We calculate the maximum zone-centre phonon frequency without LO shift and minimum optical phonon frequency of 11 crystals that contain carbon. We use r2SCAN+D3(BJ) and run the calculations in the unnamed plane-wave code. The table below shows the results. We list the mean atomic mass for comparison. It comes from the formula, not from the calculations.

```
crystal     structure  mean atomic mass (u)  max. phonon at Γ, no LO shift (cm⁻¹)  min. optical phonon at Γ (cm⁻¹)
GeC              P3m1                    42                                799.31                               59
Te2C             Pa-3                    89                               1116.20                               18
CO2            P6_222                    15                               1267.39                             -264
C4S3F4            P-1                    20                               1531.21                               37
AgCNO            Cmcm                    37                               2182.14                               22
H13C14S2N2        P-1                     9                               3111.53                               33
SnH9C3I        P2_1/m                    21                               3157.89                               25
HgH3CSO3         C2/c                    33                               3178.09                               31
HC2            P2_1/c                     8                               3195.65                               37
H2C6S2I2O         P-1                    31                               3225.47                               35
H3C8N2O2         P2_1                    11                               3267.48                               27
```

Compare the minimum optical phonon frequency with the mean atomic mass. No clear trend links them in this set. The minimum optical phonon frequency ranges from -264 cm⁻¹ for CO2 to 59 cm⁻¹ for GeC.

In this table, a negative frequency marks an imaginary phonon mode. Such a mode means the structure is not stable in this form.